Density, bulk modulus and elastic constant C44 computed for crystals that contain palladium

For 7 crystals that contain palladium, the density, bulk modulus and elastic constant C44 were calculated at the EAM level using LAMMPS. The results are collected in the following table.

```
crystal,density (g/cm³),bulk modulus (GPa),C44 (GPa)
Co3Ni2Pd2 (R3m),9.7,160.24,49.11
CoNiPd2 (P-6m2),10.4,163.59,38.69
CoPd3 (Cu3Au type),11.2,203.77,89.64
Fe5Pd4Pt (P4/mmm),11.3,180.78,86.41
MgAuPd6 (P4/mmm),11.4,150.95,52.79
Fe2Pd9Pt (P4/mmm),12.3,199.85,85.67
NiAu2Pd (P4/mmm),15.5,161.95,62.46
```

In general, the higher the bulk modulus, the higher the elastic constant C44, although the trend is not strict. An exception: CoNiPd2 has a higher bulk modulus than MgAuPd6 (163.59 GPa and 150.95 GPa), but the elastic constant C44 of CoNiPd2, 38.69 GPa, is lower than that of MgAuPd6, 52.79 GPa.